**Computed maximum gap near the Fermi level, distance to the site's neighbours and change in volume per atom of point defects in crystals that contain gallium**

Each of the 13 point defects in crystals that contain gallium in the table has been treated with r2SCAN in VASP 6.6.1, and the maximum gap near the Fermi level, distance to the site's neighbours and change in volume per atom given there are the results of these calculations.

```
crystal        crystal structure                      defect  max. gap near the Fermi level (eV)  mean distance to neighbours (Å)  change in volume (%)
Ga3B4P7                    I-4m2                      25% Sn                                 0.4                             2.53                13.052
GaIn3P4                      R3m                      25% Se                                 0.3                             2.59                 6.679
Ga2O3                       C2/m                    8.33% Sn                                 2.2                             2.01                 3.468
Ga3As2P                       Cm                    16.7% Cd                                 0.8                             2.57                 3.439
Ga2B3N5                       Cm  Sn-doped, cell of 30 atoms                                 2.5                             2.05                 3.118
Al3Ga3SbAs3P2               P31m  Sn-doped, cell of 36 atoms                                 1.2                             2.66                 1.799
Al2Ga3As5                    R3m  Sn-doped, cell of 30 atoms                                 0.6                             2.58                 1.738
AlGaSbAs                      Pm                    12.5% Ge                                 0.4                             2.60                 0.555
AgGaS2                     I-42d                      25% Zn                                 1.1                             2.36                 0.286
Ga3AlN4                       Cm                    8.33% Zn                                 2.6                             2.00                 0.255
GaAs                 zinc blende                    6.25% Si                                 1.0                             2.38                -0.280
AlGaAsP                     P3m1   S-doped, cell of 36 atoms                                 1.7                             2.45                -0.339
Al5GaAs3P3                  P3m1                     8.33% S                                 1.2                             2.44                -0.811
```

Broadly speaking, maximum gap near the Fermi level and distance to the site's neighbours move in opposite directions: the crystals whose maximum gap near the Fermi level is larger mostly show a smaller distance to the site's neighbours. Counter to this trend, the maximum gap near the Fermi level of Sn-doped Al3Ga3SbAs3P2 (1.2 eV) is larger than that of Ga3B4P7 with 25% Sn (0.4 eV), and yet the distance to the site's neighbours of Sn-doped Al3Ga3SbAs3P2 (2.66 Å) is larger than that of Ga3B4P7 with 25% Sn (2.53 Å).

In the case of S-doped AlGaAsP and AgGaS2 with 25% Zn, the trend fails as well. With 1.7 eV, the maximum gap near the Fermi level of S-doped AlGaAsP is larger than that of AgGaS2 with 25% Zn (1.1 eV), whereas the distance to the site's neighbours of S-doped AlGaAsP, at 2.45 Å, is larger than the 2.36 Å of AgGaS2 with 25% Zn. No crystal in the table exceeds Sn-doped Al3Ga3SbAs3P2 in distance to the site's neighbours (2.66 Å), and none falls below Ga3AlN4 with 8.33% Zn (2.00 Å). The 7 crystals that contain arsenic have a mean distance to the site's neighbours of 2.53 Å, compared with 2.26 Å for the rest.